Below are 15 crystals that contain indium with their volume per atom, formation energy and density. All values were calculated with MACE-MPA-0 in MACE.

```
crystal             volume per atom (Å³)  formation energy (eV/atom)  density (g/cm³)
Ba2TaInO6 (P4/mmm)                14.933                      −2.761            7.410
YInO3 (P3m1)                      13.436                      −2.598            6.222
Sc2Zn2GaInO8 (Cm)                 12.571                      −2.324            5.031
Ti2InAgO6 (I-42m)                 11.445                      −2.211            6.013
AlGaIn2O4 (P-3m1)                 12.971                      −1.855            6.246
Ti4In2NO (P-3m1)                  14.534                      −1.248            6.442
YScInN3 (Imm2)                    13.076                      −1.106            6.153
AlGaIn6Te8 (Amm2)                 33.693                      −0.348            5.564
InPdSn (P3m1)                     22.291                      −0.276            8.441
Ga2InSbAs2 (I-4m2)                27.834                      −0.232            5.229
LaIn6 (P4/nbm)                    27.903                      −0.225            7.038
InNi6Sn (P-6m2)                   12.965                      −0.126            9.377
ZrInCuBi (P4/nmm)                 21.561                      −0.099            9.214
AlIn2TlSb4 (P-4m2)                34.898                      −0.062            5.639
GaInBSb3 (Cm)                     27.270                       0.175            5.690
```

The density ranges from 5.031 g/cm³ for Sc2Zn2GaInO8 up to 9.377 g/cm³ for InNi6Sn. The volume per atom and the density seem to vary quite independently of each other in these crystals.

The density follows from two numbers: the mean atomic mass and the volume per atom. Dividing the first (in u) by the second (in Å³) and multiplying by 1.6605 gives it in g/cm³. Compare Ga2InSbAs2 and LaIn6: nearly equal in volume per atom (27.834 Å³, 27.903 Å³), yet clearly apart in density (5.229 g/cm³, 7.038 g/cm³).